### Point defects in crystals that contain antimony: maximum shift of a host atom, defect formation energy and outward shift of the neighbours

For 16 point defects in crystals that contain antimony, the maximum shift of a host atom, defect formation energy and outward shift of the neighbours were computed at the PBEsol level with VASP. The table gives the results.

| crystal | crystal structure | defect | max. shift of a host atom (Å) | defect formation energy (eV) | mean outward shift of neighbours (Å) |
|---|---|---|---|---|---|
| Al4Sb3As | I-42m | Sb vacancy (site 2 of 2), cell of 31 atoms | 0.6 | 3.36 | -0.4 |
| Ba2BiSb2 | Immm | Ba vacancy, cell of 24 atoms | 0.1 | 3.27 | 0.0 |
| K2NbSbO6 | Pmm2 | O vacancy (site 5 of 5), cell of 29 atoms | 0.2 | 3.12 | 0.0 |
| LaCeSb2Te2 | P4mm | Te vacancy (next to 4 Ce and 1 La), cell of 23 atoms | 0.1 | 3.06 | 0.1 |
| NbFeSb | half-Heusler | Fe vacancy, cell of 23 atoms | 0.1 | 3.03 | -0.1 |
| Al4SbAs2P | Pmm2 | Sb vacancy, cell of 31 atoms | 0.6 | 2.80 | -0.3 |
| Al2InBSb4 | Pmm2 | Sb vacancy (next to 2 Al and 2 B), cell of 31 atoms | 0.7 | 2.68 | 0.1 |
| GaIn2Sb3 | P3m1 | In vacancy (site 2 of 2), cell of 23 atoms | 0.5 | 2.05 | -0.5 |
| Bi3SbTe6 | – | Bi vacancy (site 3 of 3), sheet, cell of 19 atoms | 2.6 | 2.01 | 0.2 |
| AlGa2Sb2P | P3m1 | Al vacancy, cell of 23 atoms | 0.4 | 1.81 | -0.4 |
| InAlSb2 | P-4m2 | Sb-on-Al antisite, +1% biaxial strain in the (001) plane, cell of 32 atoms | 0.3 | 1.52 | 0.3 |
| GeSb2Te2Se2 | R-3m | Ge-on-Se antisite, cell of 28 atoms | 0.1 | 0.87 | -0.1 |
| Al2Ga2SbN3 | Pm | Sb-on-Ga antisite (next to 1 N), cell of 32 atoms | 0.2 | 0.74 | -0.1 |
| Pt7Sb | Fm-3m | Pt vacancy (next to 10 Pt and 2 Sb), cell of 31 atoms | 0.2 | 0.55 | -0.1 |
| Ga7Sb2As4P | R3m | Sb-on-As antisite (site 2 of 4), cell of 42 atoms | 0.2 | 0.46 | 0.1 |
| AlGaSbAs | Pm | As-on-Sb antisite (site 3 of 4), cell of 32 atoms | 0.2 | -0.34 | -0.1 |

Of all entries, the Sb vacancy in Al4Sb3As has the highest defect formation energy, 3.36 eV, and the As-on-Sb antisite in AlGaSbAs the lowest, -0.34 eV. Across the table, the outward shift of the neighbours and the defect formation energy vary without a clear connection. The 5 crystals that contain gallium have a mean defect formation energy of 0.94 eV, the others one of 2.39 eV. Defect energies are given for neutral defects, with atoms exchanged with the pure elements.